Results for crystals that contain niobium: mean nearest-neighbour distance, elastic constant C11 and Young's modulus

Calculations with PET-OMat-S in UPET have given us the mean nearest-neighbour distance, elastic constant C11 and Young's modulus of 12 crystals that contain niobium, which are set out in the table below.

```
crystal      structure  mean nearest-neighbour distance (Å)  C11 (GPa)  Young's modulus (GPa)
Ta3Nb4Ru7         P4mm                               2.7152     326.75                  182.6
Ti2NbRu3        P4/mmm                               2.6728     355.36                  238.6
TiNb2Cu6Pt        P4mm                               2.6064     200.11                  127.0
NbInS4            R-3m                               2.5848     197.60                  106.5
TaNbCo12Mo2      P-6m2                               2.4960     394.40                  294.8
HfNbAlC          P-3m1                               2.3935     272.37                  245.1
NbInCS             R3m                               2.3851     177.45                  107.3
ZrNbC2           P-3m1                               2.2928     458.07                  403.9
TiNbN2           P-6m2                               2.1894     529.13                  458.2
Hf2Ti2NbN5        I4mm                               2.1774     456.88                  326.8
Nb4V2C3N3         P3m1                               2.1564     418.64                  294.1
Ti2NbCN2          P3m1                               2.1439     461.48                  377.1
```

Looking across the table, the Young's modulus and the mean nearest-neighbour distance mostly move in opposite directions, so that a higher Young's modulus usually comes with a smaller mean nearest-neighbour distance. Against this trend, Ta3Nb4Ru7 combines a higher Young's modulus than NbInS4 (182.6 GPa versus 106.5 GPa) with a mean nearest-neighbour distance that is larger (2.7152 Å versus 2.5848 Å).

Not all of the crystals considered here are necessarily accessible in practice, as calculations of this kind cannot show that, and some exist only on paper.